For this screening we calculated the elastic constant C33, elastic constant C44 and bulk modulus of 10 crystals that contain sulfur using PBEsol as implemented in the unnamed code, and the results are collected in the table.

```
crystal    structure  C33 (GPa)  C44 (GPa)  bulk modulus (GPa)
TaSN          P4/nmm     397.62      62.14              223.26
HfSiS         P4/nmm     266.51      97.03              146.67
BaNbS3      P6_3/mmc     159.36       3.58               56.15
Mg5ZnS6       P4/mmm     153.30      54.05               80.70
AlGaS5           I-4     124.85      20.38               30.33
Zn2TeS          P3m1     120.54      21.93               59.75
Al2CuAsS2      I-4m2     112.10      45.87               83.51
NaCrS2          R-3m      94.71      33.77               65.11
Mg6TeSeS4       P3m1      79.20      13.09               50.70
GaCd2AgS4      I-42m      79.05      26.99               66.16
```

At the top of the range, the bulk modulus of TaSN is highest, at 223.26 GPa. At the bottom sits AlGaS5, with 30.33 GPa. Sorting the table by bulk modulus shows that the elastic constant C44 mostly increases along with it, in the sense that a higher bulk modulus tends to go with a higher elastic constant C44. Compare BaNbS3 with AlGaS5: the bulk modulus is higher for BaNbS3 (56.15 GPa against 30.33 GPa), while the elastic constant C44 is lower (3.58 GPa against 20.38 GPa).